## Computed lattice parameter b, shear modulus and minimum optical phonon frequency for a set of crystals of space group Pmn2_1 that contain nitrogen

For each of the 7 crystals of space group Pmn2_1 that contain nitrogen below, the lattice parameter b, shear modulus and minimum optical phonon frequency were calculated with PBEsol, using the unnamed code.

| crystal | b (Å) | shear modulus (GPa) | min. optical phonon at Γ (cm⁻¹) |
|---|---|---|---|
| B2PN | 5.0625 | 204.16 | 201.84 |
| SiCN2 | 4.4342 | 140.03 | 154.92 |
| TiWN | 5.1922 | 154.65 | 134.51 |
| ScInN2 | 6.9053 | 45.94 | 97.35 |
| Al2PN | 6.1950 | 51.33 | 82.11 |
| ZrTiN | 5.1496 | 105.10 | 61.08 |
| HfTiN | 5.1522 | 110.10 | 57.73 |

ScInN2 has the largest lattice parameter b in the table, at 6.9053 Å, while SiCN2 has the smallest, at 4.4342 Å. On the whole, the shear modulus tends to be lower where the lattice parameter b is larger.

The tendency does not hold for TiWN and ZrTiN. Although TiWN has a larger lattice parameter b (5.1922 Å, against 5.1496 Å for ZrTiN), its shear modulus of 154.65 GPa is higher than the 105.10 GPa of ZrTiN. B2PN and HfTiN are well matched in lattice parameter b (5.0625 Å, 5.1522 Å) yet far apart in shear modulus (204.16 GPa, 110.10 GPa).